### Films that contain oxygen: mean nearest-neighbour distance and surface energy

The table lists mean nearest-neighbour distance and surface energy for 11 films that contain oxygen. All values were calculated with MACE-MPA-0+D3(BJ) in MACE.

\begin{tabular}{lrrrr}
\hline
crystal & crystal structure & film & mean nearest-neighbour distance (Å) & surface energy (J/m²) \\
\hline
LiNbO2(11-20) & P6\_3/mmc & 4.3 Å & 1.9799 & 1.97 \\
ZnSnO3(10-11) & R-3 & 8.8 Å & 2.0036 & 1.89 \\
SrCaTi2O6(100) & I-42m & 8.1 Å & 1.9989 & 1.34 \\
Mg2ZnCdO4(11-20) & P3m1 & 5.1 Å & 1.9605 & 1.31 \\
GeSnO4(110) & I4\_1md & 7.0 Å & 1.9015 & 1.25 \\
Mg5ZnO6(100) & C2/m & 6.4 Å & 2.1032 & 1.23 \\
TiSiO4(100) & Cmmm & 9.4 Å & 1.7834 & 1.17 \\
Ba3In2O6(101) & I4/mmm & 8.2 Å & 2.2650 & 0.87 \\
ZnCdO2(11-20) & P3m1 & 3.4 Å & 1.9582 & 0.79 \\
Ga2O3(100) & C2/m & 17.9 Å & 1.8756 & 0.73 \\
BaHgO2(11-20) & R-3m & 6.3 Å & 2.1429 & 0.57 \\
\hline
\end{tabular}

Sorting the table by mean nearest-neighbour distance leaves the surface energy without any clear pattern.